The table below lists the elastic constant C44 and lattice parameter a of 20 crystals of space group Pm-3, calculated with PET-OMAD-S in UPET 0.3.1.

```
crystal  C44 (GPa)   a (Å)
Ta6SnPb       32.7  5.2782
PtMo6Si      110.8  4.9109
V6SiAs        89.3  4.6598
GaMo6As      102.6  4.9085
GaMo6Bi       90.2  5.0297
Ta6AlSb       62.4  5.1976
Mo6SnPb       83.5  5.0921
GaMo6Sb      103.3  4.9865
Nb6AlAs       55.7  5.1206
Ta6AlPt       65.5  5.1343
AgPtMo6       65.3  4.9664
Nb6BiSb       64.3  5.2751
Ta6GaPt       62.5  5.1263
Nb6SnPb       34.5  5.2843
PtIrMo6       70.7  4.9474
AlPtW6        99.4  4.9703
InMo6As       96.4  4.9827
TaW7          94.5  5.0590
AuIrMo6       67.4  4.9655
Nb6AlP        54.8  5.0732
```

- Crystals with a larger lattice parameter a generally have a lower elastic constant C44, although the trend is not without exceptions.
- The tendency does not hold for GaMo6Sb and V6SiAs. The lattice parameter a is 4.9865 Å for GaMo6Sb and 4.6598 Å for V6SiAs, while the elastic constant C44 is 103.3 GPa and 89.3 GPa respectively, so the elastic constant C44 of GaMo6Sb is higher.
- In terms of elastic constant C44, the extremes are PtMo6Si (110.8 GPa) and Ta6SnPb (32.7 GPa).